# Computed mean nearest-neighbour distances for a set of crystals that contain copper

Calculated values (MACE-MPA-0, MACE) of the mean nearest-neighbour distances are tabulated for 12 crystals that contain copper. The column of mean atomic mass was obtained from the formula alone.

| crystal | structure | mean atomic mass (u) | mean nearest-neighbour distance (Å) |
|---|---|---|---|
| CuSn8Sb | C222 | 113.5 | 2.835 |
| CdCu2SnTe4 | I-42m | 108.6 | 2.671 |
| CuAg2Sn3 | P6_3/mmc | 105.9 | 2.749 |
| NiCu4AgSn2 | Amm2 | 82.3 | 2.679 |
| InCu2 | P6_3/mmc | 80.6 | 2.619 |
| Co3Cu3Sn2 | Pmm2 | 75.6 | 2.588 |
| NiCu4Sn | C2 | 71.9 | 2.590 |
| CoCu | Amm2 | 61.2 | 2.495 |
| Ti4CuPd | P4/mmm | 60.2 | 2.609 |
| TaCuO3 | Cmcm | 58.5 | 1.907 |
| TiCoCu2 | P4mm | 58.5 | 2.478 |
| CuPbF6 | P-1 | 48.1 | 2.010 |

CuSn8Sb has the largest mean nearest-neighbour distance (2.835 Å) and TaCuO3 the smallest mean nearest-neighbour distance (1.907 Å). A larger mean nearest-neighbour distance tends to go with a higher mean atomic mass, though not in every case. Against the tendency, the mean atomic mass of Ti4CuPd is lower than that of Co3Cu3Sn2 (60.2 u against 75.6 u), although Ti4CuPd has the larger mean nearest-neighbour distance (2.609 Å against 2.588 Å). For CdCu2SnTe4 and NiCu4AgSn2, the mean nearest-neighbour distances nearly coincide at 2.671 Å and 2.679 Å, whereas the mean atomic mass is 108.6 u for CdCu2SnTe4 and 82.3 u for NiCu4AgSn2.